Results for crystals with the Heusler structure: Fermi velocity and density of states near the Fermi level

The following table gives 10 crystals with the Heusler structure together with their Fermi velocity and density of states near the Fermi level, as obtained from WC calculations run in Elk 10.4.9. The structures themselves come from an earlier relaxation with PBEsol, not from the method used for the properties. The mean atomic mass in the table is not a calculated result. It follows directly from the chemical formula.

| crystal | mean Fermi velocity (×10⁵ m/s) | DOS within 0.2 eV of the Fermi level (states/eV per atom) | mean atomic mass (u) |
|---|---|---|---|
| SrTlHg2 | 8.734 | 0.51 | 173.3 |
| SrCdHg2 | 8.613 | 0.49 | 150.3 |
| SrCaHg2 | 6.692 | 0.60 | 132.2 |
| CdAg2Au | 13.567 | 0.28 | 131.3 |
| NaSrHg2 | 5.499 | 0.85 | 127.9 |
| ScCdAg2 | 5.173 | 0.63 | 93.3 |
| TaNbSi2 | 4.842 | 0.76 | 82.5 |
| TaNbAl2 | 4.085 | 1.03 | 82.0 |
| TiAlNi2 | 3.086 | 0.85 | 48.1 |
| LiCu2Si | 10.684 | 0.22 | 40.5 |

- The density of states near the Fermi level is highest for TaNbAl2 (1.03 states/eV per atom) and lowest for LiCu2Si (0.22 states/eV per atom).
- As a rule, though not without exceptions, the crystals whose Fermi velocity is higher have a lower density of states near the Fermi level.
- Look at NaSrHg2 and TaNbSi2 to see that the rule is not strict: NaSrHg2 has a higher Fermi velocity (5.499 ×10⁵ m/s against 4.842 ×10⁵ m/s), but a higher density of states near the Fermi level (0.85 states/eV per atom against 0.76 states/eV per atom).
- Taking the mean density of states near the Fermi level of the 3 crystals that contain cadmium gives 0.47 states/eV per atom, and the same mean for all the others gives 0.69 states/eV per atom.